Data brief: volume per atom, band gap and maximum zone-centre phonon frequency without LO shift of crystals that contain oxygen

The table lists the volume per atom, band gap and maximum zone-centre phonon frequency without LO shift of 7 crystals that contain oxygen, calculated with PBEsol in VASP.

| crystal | volume per atom (Å³) | band gap (eV) | max. phonon at Γ, no LO shift (cm⁻¹) |
|---|---|---|---|
| LiGePO4 (I-4) | 13.477 | 3.0 | 959.00 |
| HgPt3O6 (Cmmm) | 11.870 | 0.2 | 676.61 |
| Ba2SrWO6 (R-3) | 15.603 | 3.0 | 799.89 |
| InAg3O2 (Cmce) | 18.503 | 0.0 | 508.43 |
| TlCu3O2 (R-3m) | 16.410 | 0.0 | 646.86 |
| LiCoO2 (P6_3mc) | 7.970 | 1.0 | 632.78 |
| Al2GeO4 (spinel) | 10.659 | 1.8 | 705.33 |

Crystals with a higher maximum zone-centre phonon frequency without LO shift mostly had a larger band gap as well. An exception appeared between HgPt3O6 and LiCoO2. The maximum zone-centre phonon frequency without LO shift was 676.61 cm⁻¹ for HgPt3O6 and 632.78 cm⁻¹ for LiCoO2, but the band gap was 0.2 eV and 1.0 eV, so the band gap of HgPt3O6 was smaller.